Calculated values (PET-MAD-S 1.6, UPET) of the maximum zone-centre phonon frequency without LO shift, minimum optical phonon frequency, mean nearest-neighbour distance and formation energy are listed for 7 crystals of four elements.

```
crystal,structure,"max. phonon at Γ, no LO shift (cm⁻¹)",min. optical phonon at Γ (cm⁻¹),mean nearest-neighbour distance (Å),formation energy (eV/atom)
GeSb2Te2Se2,I-4m2,134.7,-120,2.905,-0.035
Na2LiBi3S6,P2/m,315.5,-153,2.720,-0.818
Ge5SnTeSe5,P3m1,212.4,30,2.701,-0.175
ZrHfTa2Si2,Fmm2,375.3,100,2.661,-0.708
Ga4InSb4As,R3m,251.5,30,2.619,-0.237
ZnCdPF,P-6m2,364.1,56,2.365,-1.056
YAl2GaN4,Cmmm,770.5,-27,2.120,-1.037
```

In most cases, the crystal with the higher maximum zone-centre phonon frequency without LO shift has the lower formation energy. An exception: the maximum zone-centre phonon frequency without LO shift of ZrHfTa2Si2 is higher than that of Na2LiBi3S6 (375.3 cm⁻¹ against 315.5 cm⁻¹), but its formation energy is higher (-0.708 eV/atom against -0.818 eV/atom). Maximum zone-centre phonon frequency without LO shift: maximum 770.5 cm⁻¹ (YAl2GaN4), minimum 134.7 cm⁻¹ (GeSb2Te2Se2). Negative entries in the phonon table denote imaginary frequencies. Their presence shows that the structure is not stable in this form.